Densities of states near the Fermi level of crystals that contain sodium

This table covers 8 crystals that contain sodium. Its columns give the densities of states near the Fermi level. The numbers come from LDA calculations run in GPAW. Keep in mind how the structures were prepared. They were relaxed earlier with r2SCAN. The average atomic mass is given for reference. It follows from the formula of each crystal.

```
crystal	structure	DOS within 0.2 eV of the Fermi level (states/eV per atom)	mean atomic mass (u)
NaCdSi	P4/nmm	0.37	54
Na4SrCS	P-6m2	0.23	32
Na4SrSeC	P-6m2	0.22	39
NaHgBr3	cubic perovskite	0.17	93
NaAlSi	P4/nmm	0.14	26
NaZnSb	P4/nmm	0.13	70
Na2HgSnTe2S2	Fmm2	0.10	86
Na2TiWO6	P4/mmm	0.07	37
```

Let us start with the density of states near the Fermi level. NaCdSi has the highest density of states near the Fermi level in the table, at 0.37 states/eV per atom. Na2TiWO6 has the lowest, at 0.07 states/eV per atom. Next, compare the density of states near the Fermi level with the mean atomic mass. In this table, the two show no clear relation.